# Crystals of the CsCl type: density and lattice parameter a

The values in the table are computed ones: the density and lattice parameter a of 6 crystals of the CsCl type, from BLYP+D3(BJ) runs in VASP. The mean atomic mass is included for reference and is simply worked out from the formula of each crystal.

```json
[
  {"crystal": "LiF", "density (g/cm³)": 2.83, "a (Å)": 2.479, "mean atomic mass (u)": 13},
  {"crystal": "TiCo", "density (g/cm³)": 7.14, "a (Å)": 2.917, "mean atomic mass (u)": 53},
  {"crystal": "AlRu", "density (g/cm³)": 8.15, "a (Å)": 2.966, "mean atomic mass (u)": 64},
  {"crystal": "SnTe", "density (g/cm³)": 7.09, "a (Å)": 3.864, "mean atomic mass (u)": 123},
  {"crystal": "LaIn", "density (g/cm³)": 7.07, "a (Å)": 3.906, "mean atomic mass (u)": 127},
  {"crystal": "KI", "density (g/cm³)": 3.69, "a (Å)": 4.211, "mean atomic mass (u)": 83}
]
```

The lattice parameter a and the mean atomic mass broadly move together here. Where the lattice parameter a is larger, the mean atomic mass is mostly higher too. Compare KI with SnTe. Although KI has a larger lattice parameter a (4.211 Å versus 3.864 Å), its mean atomic mass is lower (83 u versus 123 u). Sorted from the largest lattice parameter a to the smallest lattice parameter a, the list starts with KI at 4.211 Å and ends with LiF at 2.479 Å.